Computed outward shift of the neighbours, defect formation energy and maximum shift of a host atom for a set of point defects in crystals that contain silicon

The data set covers 10 point defects in crystals that contain silicon. For each of them the outward shift of the neighbours, defect formation energy and maximum shift of a host atom were calculated in MACE with MACE-MPA-0, and the results are listed in the table.

<table>
<tr><th>crystal</th><th>crystal structure</th><th>defect</th><th>mean outward shift of neighbours (Å)</th><th>defect formation energy (eV)</th><th>max. shift of a host atom (Å)</th></tr>
<tr><td>SnSiO4</td><td>Cmmm</td><td>O vacancy (4-fold site), +1.5% biaxial strain in the (010) plane, cell of 23 atoms</td><td>-0.237</td><td>3.6</td><td>0.85</td></tr>
<tr><td>LuSi2</td><td>P6/mmm</td><td>Lu vacancy, cell of 35 atoms</td><td>-0.036</td><td>1.4</td><td>0.05</td></tr>
<tr><td>SiGeN2O</td><td>Cm</td><td>O vacancy (next to 2 Si), cell of 29 atoms</td><td>-0.227</td><td>6.1</td><td>0.23</td></tr>
<tr><td>SiGe</td><td>zinc blende</td><td>Si-on-Ge antisite, cell of 32 atoms</td><td>-0.032</td><td>-0.1</td><td>0.03</td></tr>
<tr><td>CrFeCoSi</td><td>F-43m</td><td>Cr vacancy, cell of 31 atoms</td><td>-0.133</td><td>0.4</td><td>0.29</td></tr>
<tr><td>Si3Ge2C5</td><td>P3m1</td><td>C-on-Ge antisite (site 1 of 2), cell of 40 atoms</td><td>-0.254</td><td>2.6</td><td>0.26</td></tr>
<tr><td>Si3Ge3Sn2</td><td>Pm</td><td>Sn vacancy (site 1 of 2), cell of 31 atoms</td><td>-0.470</td><td>1.4</td><td>1.30</td></tr>
<tr><td>Si4Ge</td><td>C2/m</td><td>Ge-on-Si antisite (site 1 of 4), cell of 30 atoms</td><td>0.033</td><td>0.0</td><td>0.04</td></tr>
<tr><td>CoNi3Si8</td><td>Pmmm</td><td>Co-on-Si antisite (next to 2 Co, 2 Ni and 6 Si), cell of 24 atoms</td><td>-0.033</td><td>0.0</td><td>0.26</td></tr>
<tr><td>Si5GeSn2</td><td>R3m</td><td>Sn vacancy (site 1 of 2), cell of 31 atoms</td><td>-0.781</td><td>1.1</td><td>2.56</td></tr>
</table>

The outward shifts of the neighbours and maximum shifts of a host atom in the table broadly move in opposite directions, so that a crystal with a larger outward shift of the neighbours usually has a smaller maximum shift of a host atom. One departure from this trend is the Cr vacancy in CrFeCoSi: its outward shift of the neighbours of -0.133 Å is larger than that of the C-on-Ge antisite in Si3Ge2C5 (-0.254 Å), yet its maximum shift of a host atom, 0.29 Å, is larger than the 0.26 Å of the C-on-Ge antisite in Si3Ge2C5. The 3 crystals that contain tin have a mean outward shift of the neighbours of -0.496 Å, compared with -0.097 Å for the rest. Among the crystals listed, the largest outward shift of the neighbours belongs to the Ge-on-Si antisite in Si4Ge (0.033 Å) and the smallest outward shift of the neighbours to the Sn vacancy in Si5GeSn2 (-0.781 Å).

Only neutral defects are included, and their energies are stated for atoms exchanged with the pure elements.